Calculated density and volume per atom of crystals of space group Pm-3n

Listed here are 10 crystals of space group Pm-3n with their density and volume per atom. The values were calculated with PBEsol, using the unnamed plane-wave code. The column of mean atomic mass is fixed by the formula of each crystal and is not a computed result.

```
crystal  mean atomic mass (u)  density (g/cm³)  volume per atom (Å³)
C                          12             2.87                   7.0
BN                         12             2.86                   7.2
AlN                        20             2.68                  12.7
Mg                         24             1.75                  23.0
GaN                        42             4.98                  14.0
In                        115             7.27                  26.2
Sn                        119             7.31                  26.9
I                         127             6.50                  32.4
La                        139             6.83                  33.8
Bi                        209            11.26                  30.8
```

A higher mean atomic mass generally goes with a higher density in this table, with some exceptions. The tendency does not hold for Mg and C. With a mean atomic mass of 24 u, Mg exceeds C (12 u), while its density of 1.75 g/cm³ is lower than the 2.87 g/cm³ of C. Density equals mean atomic mass divided by volume per atom. For Mg the volume per atom is 23.0 Å³, against 7.0 Å³ for C, and this is enough to make Mg the less dense crystal even though its atoms are heavier. The 3 crystals that contain nitrogen have a mean density of 3.51 g/cm³, against 6.26 g/cm³ for the others.